**Crystals of two elements: minimum direct gap and mean nearest-neighbour distance**

Listed here are 12 crystals of two elements with their minimum direct gap and mean nearest-neighbour distance. The values come from calculations with PBE+D4, run in VASP 6.6.1. Unlike the other columns, the mean atomic mass requires no calculation beyond the formula.

```
crystal,structure,minimum direct gap (eV),mean nearest-neighbour distance (Å),mean atomic mass (u)
HgSe,P3_221,0.661,2.56,140
CdTe,wurtzite,0.751,2.82,120
InSe,P-6m2,0.271,2.66,97
CdSe,wurtzite,0.619,2.65,96
As2Se3,R-3m,0.173,2.66,77
CdS,wurtzite,1.191,2.54,72
AlAs,wurtzite,1.796,2.45,51
Cu2O,Pn-3m,0.534,1.85,48
ZnO,wurtzite,0.753,1.99,41
AlN,wurtzite,4.255,1.89,20
SiC,wurtzite,3.980,1.88,20
SiC,zinc blende,4.547,1.88,20
```

The minimum direct gap and the mean atomic mass mostly move in opposite directions in this table. Against the trend, HgSe combines a larger minimum direct gap than As2Se3 (0.661 eV versus 0.173 eV) with a higher mean atomic mass (140 u versus 77 u). Also at odds with the tendency is CdTe relative to Cu2O. Its minimum direct gap (0.751 eV) is larger than that of Cu2O (0.534 eV), and still its mean atomic mass (120 u) is higher than the value for Cu2O (48 u).